**Computed mean nearest-neighbour distance, static permittivity and electronic permittivity across crystals that contain oxygen**

Here we collect 9 crystals that contain oxygen and their mean nearest-neighbour distance, static permittivity and electronic permittivity. Every value was calculated with PBEsol, using the unnamed plane-wave code.

```
crystal            mean nearest-neighbour distance (Å)  static relative permittivity  electronic relative permittivity
GaIn3O6 (R3)                                      2.05                            14                               5.0
RbKNb2O6 (R3m)                                    2.07                            34                               5.4
Ba2ZrPbO6 (Fm-3m)                                 2.26                            51                               5.2
AlBiO3 (R3c)                                      1.97                            54                               6.2
Sr2NbGaO6 (Fm-3m)                                 2.13                            40                               4.8
CdGeO3 (R-3)                                      1.95                            14                               4.7
Ga2O3 (C2/m)                                      1.87                            12                               4.2
In2CdSiO6 (R-3)                                   1.91                            15                               4.8
Ba2HfO4 (I4/mmm)                                  2.23                            36                               4.5
```

The mean nearest-neighbour distance ranges from 1.87 Å for Ga2O3 up to 2.26 Å for Ba2ZrPbO6. On the whole, the static permittivity and the mean nearest-neighbour distance go up together: a higher static permittivity tends to come with a larger mean nearest-neighbour distance. AlBiO3 and Ba2HfO4 do not follow this. The static permittivity of AlBiO3 is higher (54 versus 36), but its mean nearest-neighbour distance of 1.97 Å is smaller than the 2.23 Å of Ba2HfO4.